The table lists the maximum atomic spin moment, maximum gap near the Fermi level and change in volume per atom of 8 aluminium-doped crystals, calculated with PBEsol in VASP.

| crystal | crystal structure | defect | max. spin moment of an atom (μB) | max. gap near the Fermi level (eV) | change in volume (%) |
|---|---|---|---|---|---|
| Mg2SiO4 | Imma | Al-doped, cell of 28 atoms | 0.099 | 2.885 | -1.47 |
| Mg2TiGeO6 | R3 | Al-doped, cell of 40 atoms | 0.093 | 3.325 | -0.72 |
| Zr3Ge3N8 | C2 | Al-doped, cell of 28 atoms | 0.100 | 1.556 | 0.31 |
| Ge2SnN4 | P2_1/m | Al-doped, cell of 28 atoms | 0.165 | 1.174 | 0.36 |
| Si4GeSnN8 | P1 | Al-doped, cell of 28 atoms | 0.102 | 2.522 | 1.30 |
| SiO2 | P6_322 | Al-doped, cell of 36 atoms | 0.142 | 5.381 | 2.71 |
| Si3GeO8 | P-4 | Al-doped, cell of 24 atoms | 0.147 | 4.843 | 5.45 |
| GeC3O8 | C2 | Al-doped, cell of 24 atoms | 0.250 | 4.180 | 15.48 |

A larger change in volume per atom is, for the most part, accompanied by a larger maximum atomic spin moment. The tendency does not hold for Al-doped SiO2 and Al-doped Ge2SnN4. Although Al-doped SiO2 has a larger change in volume per atom (2.71 %, against 0.36 % for Al-doped Ge2SnN4), its maximum atomic spin moment of 0.142 μB is smaller than the 0.165 μB of Al-doped Ge2SnN4. The change in volume per atom ranges from -1.47 % for Al-doped Mg2SiO4 to 15.48 % for Al-doped GeC3O8.